The table lists band gap and mean nearest-neighbour distance for 9 films that contain sulfur, calculated with PBE in GPAW 26.7.0.

```json
[
  {"crystal": "Zr3SO2(110)", "crystal structure": "–", "film": "8 Å, O at the surface", "band gap (eV)": 0.00, "mean nearest-neighbour distance (Å)": 2.15},
  {"crystal": "CrCuS2(11-20)", "crystal structure": "R3m", "film": "5.3 Å", "band gap (eV)": 0.00, "mean nearest-neighbour distance (Å)": 2.26},
  {"crystal": "CuAsS(010)", "crystal structure": "Pnma", "film": "7.7 Å", "band gap (eV)": 0.00, "mean nearest-neighbour distance (Å)": 2.26},
  {"crystal": "ZnCuSeS(11-20)", "crystal structure": "P3m1", "film": "7.6 Å", "band gap (eV)": 0.00, "mean nearest-neighbour distance (Å)": 2.29},
  {"crystal": "LiScS2(11-20)", "crystal structure": "R-3m", "film": "7.4 Å", "band gap (eV)": 2.01, "mean nearest-neighbour distance (Å)": 2.46},
  {"crystal": "ScInS3(10-10)", "crystal structure": "P6_3/mmc", "film": "14.4 Å", "band gap (eV)": 0.93, "mean nearest-neighbour distance (Å)": 2.53},
  {"crystal": "In2S3(0001)", "crystal structure": "R-3c", "film": "11.9 Å", "band gap (eV)": 0.92, "mean nearest-neighbour distance (Å)": 2.58},
  {"crystal": "Pb5SeS4(010)", "crystal structure": "C2/m", "film": "8.6 Å", "band gap (eV)": 1.33, "mean nearest-neighbour distance (Å)": 2.76},
  {"crystal": "SnPbTeS(010)", "crystal structure": "Cm", "film": "8.8 Å", "band gap (eV)": 0.97, "mean nearest-neighbour distance (Å)": 2.76}
]
```

Mean band gap: 0.00 eV for the 3 crystals that contain copper, 1.03 eV for the others. A larger band gap mostly goes with a larger mean nearest-neighbour distance. This does not hold for LiScS2(11-20) and In2S3(0001). Although LiScS2(11-20) has the larger band gap (2.01 eV against 0.92 eV), its mean nearest-neighbour distance of 2.46 Å is smaller than the 2.58 Å of In2S3(0001).